Computed effective hole mass, band gap and energy above the bulk of selected sheets that contain sulfur

The effective hole mass, band gap and energy above the bulk of 7 sheets that contain sulfur were computed with Quantum ESPRESSO, using PBE+D3(BJ), and are shown in the following table.

```
crystal           form  hole mass (mₑ)  band gap (eV)  energy above the bulk (J/m²)
SnS2          5 layers            1.87           1.34                          0.34
Cd2SbPS6      2 layers            0.62           1.26                          0.34
In8Se5S3      2 layers            4.08           1.18                          0.32
GeSn3S8       2 layers            0.41           1.13                          0.34
GeSnS4    single layer            0.49           0.98                          0.33
Sn5Se7S3      2 layers            0.33           0.73                          0.38
Sn2Se3S       2 layers            0.40           0.68                          0.37
```

There is a tendency for the band gap to be larger when the effective hole mass is larger. Compare In8Se5S3 with SnS2. The effective hole mass of In8Se5S3 is larger (4.08 mₑ against 1.87 mₑ), while its band gap is smaller (1.18 eV against 1.34 eV), contrary to the tendency.